### Computed distance to the site's neighbours, change in volume per atom and maximum atomic spin moment of point defects in crystals that contain aluminium

The table below lists the distance to the site's neighbours, change in volume per atom and maximum atomic spin moment of 8 point defects in crystals that contain aluminium, calculated with r2SCAN in the unnamed plane-wave code.

| crystal | crystal structure | defect | mean distance to neighbours (Å) | change in volume (%) | max. spin moment of an atom (μB) |
|---|---|---|---|---|---|
| AlHO2 | Pa-3 | P-doped, cell of 32 atoms | 1.770 | 14.0 | 0.18 |
| BaAl2O4 | P6_322 | Zn-doped, cell of 42 atoms | 1.898 | 0.9 | 0.16 |
| Sr2NbAlO6 | Fm-3m | Zn-doped, cell of 40 atoms | 1.986 | 1.4 | 0.18 |
| Al3GaO6 | Cm | N-doped, cell of 40 atoms | 2.005 | 0.7 | 0.53 |
| AlGaB4N6 | Cm | Sn-doped, cell of 72 atoms | 2.008 | 1.9 | 0.19 |
| AlGaBi2O6 | R3 | Ti-doped, cell of 40 atoms | 2.163 | −1.8 | 0.71 |
| AlGaO3 | Cc | P-doped, cell of 40 atoms | 2.270 | 2.4 | 0.36 |
| ZnAlNO | Pmc2_1 | As-doped, cell of 32 atoms | 2.313 | 5.1 | 0.31 |

- The largest maximum atomic spin moment in the set belongs to Ti-doped AlGaBi2O6 (0.71 μB), and the smallest belongs to Zn-doped BaAl2O4 (0.16 μB).
- As a rule, though with exceptions, a crystal whose distance to the site's neighbours is larger also has a larger maximum atomic spin moment.
- Compare As-doped ZnAlNO with N-doped Al3GaO6. The former has the larger distance to the site's neighbours, 2.313 Å against 2.005 Å, but its maximum atomic spin moment is smaller, 0.31 μB against 0.53 μB.